### Results for crystals of three elements: mean nearest-neighbour distance and density

Each of the 11 crystals of three elements in the table has its mean nearest-neighbour distance and density listed, as calculated with LDA in GPAW 26.7.0.

<table>
<tr><th>crystal</th><th>structure</th><th>mean nearest-neighbour distance (Å)</th><th>density (g/cm³)</th></tr>
<tr><td>Al3AsP2</td><td>Cc</td><td>2.367</td><td>2.90</td></tr>
<tr><td>Si4GeC3</td><td>P-43m</td><td>1.982</td><td>3.69</td></tr>
<tr><td>Si5SnN8</td><td>I-4</td><td>1.749</td><td>4.29</td></tr>
<tr><td>ScAl2Ni</td><td>P4/mmm</td><td>2.716</td><td>4.42</td></tr>
<tr><td>KYTe2</td><td>R-3m</td><td>3.122</td><td>4.88</td></tr>
<tr><td>Sn3SeS5</td><td>P3m1</td><td>2.575</td><td>4.97</td></tr>
<tr><td>Ga3AlAs4</td><td>Pm</td><td>2.435</td><td>4.98</td></tr>
<tr><td>PtSnS4</td><td>P2/m</td><td>2.395</td><td>6.30</td></tr>
<tr><td>Li2InRh</td><td>F-43m</td><td>2.666</td><td>6.59</td></tr>
<tr><td>Ni3SeS</td><td>R3</td><td>2.232</td><td>7.21</td></tr>
<tr><td>ZnHgO2</td><td>R3m</td><td>1.974</td><td>9.14</td></tr>
</table>

We see no clear relation between the mean nearest-neighbour distance and the density here. A mean density of 4.10 g/cm³ holds for the 3 crystals that contain aluminium, compared with 5.88 g/cm³ for the others.